## Effective hole mass and volume per atom of crystals that contain molybdenum

The table below lists the effective hole mass and volume per atom of 14 crystals that contain molybdenum, which I calculated with PBE+D3(BJ) in VASP 6.6.1.

| crystal | structure | hole mass (mₑ) | volume per atom (Å³) |
|---|---|---|---|
| TaReMo2S8 | Imm2 | 0.71 | 17.48 |
| Mo4SeS7 | P3m1 | 0.94 | 17.55 |
| WMo3SeS7 | P3m1 | 0.94 | 17.59 |
| Mo2SeS3 | Pmm2 | 0.77 | 17.89 |
| W2MoSe2S4 | P3m1 | 0.73 | 18.12 |
| MoSeS | Pm | 0.87 | 18.44 |
| Mo2TeSeS2 | P3m1 | 0.99 | 19.39 |
| MoAsBr | R3m | 1.15 | 19.74 |
| Mo4TeSe6S | Pm | 1.07 | 19.98 |
| Mo2TeSe3 | Pmm2 | 1.12 | 20.88 |
| MoTeSe | P-6m2 | 0.77 | 21.82 |
| WMoTe2Se2 | Imm2 | 1.28 | 22.07 |
| W3MoTe4Se4 | Pm | 1.17 | 22.40 |
| Mo4Te6SeS | Pm | 1.34 | 22.60 |

Mo4Te6SeS has the largest effective hole mass in the table, at 1.34 mₑ, and TaReMo2S8 the smallest effective hole mass, at 0.71 mₑ. I see a tendency for the volume per atom to follow the effective hole mass: where the effective hole mass is larger, the volume per atom is mostly larger too. One exception is Mo2TeSeS2: its effective hole mass is larger than that of MoTeSe (0.99 mₑ against 0.77 mₑ), yet its volume per atom is smaller (19.39 Å³ against 21.82 Å³).